**Films with (100) faces, computed maximum atomic spin moment, work function and density of states near the Fermi level**

The table lists maximum atomic spin moment, work function and density of states near the Fermi level for 7 films with (100) faces. All values were calculated with PBE in VASP.

```
crystal         crystal structure                     film  max. spin moment of an atom (μB)  work function (eV)  DOS within 0.2 eV of the Fermi level (states/eV per atom)
MnP(100)                     Pnma                    5.2 Å                               2.7               4.833                                                        0.7
Ni2CuPt(100)                    –   9 Å, Cu at the surface                               0.7               4.849                                                        1.3
FeCo(100)                    Cmmm                    9.9 Å                               3.0               4.009                                                        1.0
Co2Pt5Mo3(100)                  –  11 Å, Co at the surface                               1.8               4.813                                                        1.1
Fe2CoNi(100)               I4/mmm                    7.3 Å                               2.9               4.625                                                        1.2
IrSnO4(100)                  Cmmm                   13.3 Å                               0.4               6.424                                                        0.5
Fe2Co5(100)                  C2/m                    3.9 Å                               2.8               4.470                                                        1.5
```

Sorted by maximum atomic spin moment, the crystals show a mostly falling work function. A crystal with a larger maximum atomic spin moment usually has a smaller work function. MnP(100) and Co2Pt5Mo3(100) break the trend. The maximum atomic spin moment is larger for MnP(100) (2.7 μB) than for Co2Pt5Mo3(100) (1.8 μB). The work function is larger for MnP(100) (4.833 eV) than for Co2Pt5Mo3(100) (4.813 eV). IrSnO4(100) has the largest work function in the table, 6.424 eV. The smallest work function belongs to FeCo(100), with 4.009 eV.